On the maximum zone-centre phonon frequency without LO shift and band gap of crystals that contain iodine

Using the unnamed code with r2SCAN, we computed maximum zone-centre phonon frequency without LO shift and band gap for 17 crystals that contain iodine. The values follow.

| crystal | structure | max. phonon at Γ, no LO shift (cm⁻¹) | band gap (eV) |
|---|---|---|---|
| TlPbI3 | Cmcm | 104.5 | 2.525 |
| KBi4IO6 | P6/mmm | 678.2 | 2.486 |
| InI | Cmcm | 82.0 | 1.523 |
| Na3CrI6 | P-31c | 223.6 | 1.614 |
| InI3O9 | P6_3 | 841.6 | 4.085 |
| KAs4IO6 | P6/mmm | 784.3 | 3.043 |
| In2ICl | P4/mmm | 75.6 | 1.038 |
| CuI | wurtzite | 145.0 | 1.716 |
| KAl4IO6 | P6/mmm | 1095.5 | 2.292 |
| Cu3IBr2 | P-3m1 | 136.5 | 0.277 |
| RbI | rock salt | 74.9 | 4.450 |
| Cs2LiLaI6 | Fm-3m | 181.3 | 3.467 |
| K2SiI5Br | I4mm | 317.4 | 0.496 |
| AgI | wurtzite | 115.6 | 1.862 |
| Ag2HIO | Pnma | 3746.1 | 1.722 |
| AcI3 | P6_3/m | 109.9 | 3.324 |
| K2Na3I5 | I4/mmm | 164.3 | 4.305 |

Here the band gap and the maximum zone-centre phonon frequency without LO shift are not clearly related. The highest maximum zone-centre phonon frequency without LO shift belongs to Ag2HIO (3746.1 cm⁻¹), the lowest to RbI (74.9 cm⁻¹). Although CuI and Ag2HIO nearly match in band gap (1.716 eV against 1.722 eV), their maximum zone-centre phonon frequencies without LO shift are clearly apart, 145.0 cm⁻¹ against 3746.1 cm⁻¹. Crystals that contain oxygen (5 in all) average 1429.1 cm⁻¹ in maximum zone-centre phonon frequency without LO shift, against 144.2 cm⁻¹ for the remaining ones.